# Bulk modulus and lattice parameter a for crystals of space group P-43m that contain carbon

Below are bulk modulus and lattice parameter a of 14 crystals of space group P-43m that contain carbon, all computed with PET-OMat-S in UPET 0.3.1.

| crystal | bulk modulus (GPa) | a (Å) |
|---|---|---|
| Sn5C3 | 77.75 | 5.51 |
| Ge7C | 70.15 | 5.47 |
| Si4Ge3C | 91.05 | 5.28 |
| Hf3SnC4 | 136.72 | 5.06 |
| Ge5C3 | 125.21 | 4.90 |
| Ti3NbC4 | 163.45 | 4.77 |
| Ti3TaC4 | 167.40 | 4.76 |
| Si5C3 | 158.67 | 4.67 |
| Ti3SiC4 | 162.63 | 4.66 |
| W3SiC4 | 235.05 | 4.63 |
| Mo3SiC4 | 217.34 | 4.62 |
| MoSi3C4 | 194.63 | 4.48 |
| Ge3C5 | 201.48 | 4.36 |
| GeC7 | 309.51 | 3.86 |

The highest bulk modulus belongs to GeC7 (309.51 GPa), the lowest to Ge7C (70.15 GPa). The bulk modulus is mostly lower where the lattice parameter a is larger.

Against this tendency, the lattice parameter a of Ti3NbC4 exceeds that of Si5C3 (4.77 Å against 4.67 Å), while its bulk modulus is higher: 163.45 GPa against 158.67 GPa. In the series Si5C3 158.67 GPa, Ge5C3 125.21 GPa, Sn5C3 77.75 GPa, one element moves down its group and the bulk modulus falls at each step.